A comparison of formation energy, mean nearest-neighbour distance and density of states near the Fermi level across crystals that contain lead

For 16 crystals that contain lead, the formation energy, mean nearest-neighbour distance and density of states near the Fermi level were calculated with PBEsol using VASP, and the results are gathered in the following table.

```
crystal              formation energy (eV/atom)  mean nearest-neighbour distance (Å)  DOS within 0.2 eV of the Fermi level (states/eV per atom)
CdFeIrPb (P4mm)                           0.503                                 2.79                                                       0.94
Ge5Pb3 (C222)                             0.193                                 2.74                                                       0.46
MnCo3Sn3Pb (R3)                           0.180                                 2.59                                                       0.84
Pb5P (R32)                                0.167                                 3.35                                                       0.53
RhPb (CsCl type)                          0.116                                 2.88                                                       1.19
In4Sn3Pb (I-42m)                          0.040                                 3.01                                                       0.52
ZrPb3 (I4/mmm)                            0.017                                 3.15                                                       0.62
MgPbBi2 (P4/mmm)                         -0.052                                 3.27                                                       0.50
Fe4Si3Pb (R3)                            -0.129                                 2.33                                                       0.87
Mg4PbSb2P2 (P4/mmm)                      -0.190                                 2.67                                                       0.60
Ca3Hf3Pb2C2 (P-4m2)                      -0.284                                 2.49                                                       0.53
ZrCdPbTe4 (R3m)                          -0.451                                 2.91                                                       0.35
VAg2PbO4 (P-6m2)                         -0.827                                 2.08                                                       0.19
SrIr2PbO6 (P-6m2)                        -1.204                                 2.17                                                       0.46
NbRuPb2O6 (I4/m)                         -1.684                                 2.12                                                       0.34
BaZrNbPbO6 (Pmmm)                        -2.728                                 2.20                                                       0.31
```

Within this set, CdFeIrPb has the highest formation energy, at 0.503 eV/atom, whereas BaZrNbPbO6 has the lowest formation energy, at -2.728 eV/atom. There is a general tendency for the formation energy to increase along with the density of states near the Fermi level: a higher density of states near the Fermi level usually goes together with a higher formation energy. The comparison between Fe4Si3Pb and Ge5Pb3 does not fit this picture. The density of states near the Fermi level of Fe4Si3Pb is 0.87 states/eV per atom, higher than the 0.46 states/eV per atom of Ge5Pb3, but the formation energy of Fe4Si3Pb is lower, at -0.129 eV/atom compared with 0.193 eV/atom. The 4 crystals that contain oxygen have a mean formation energy of -1.611 eV/atom, while the remaining ones have a mean of 0.009 eV/atom. The calculations do not indicate whether every crystal listed here can be made, and some of them are so far known only on paper.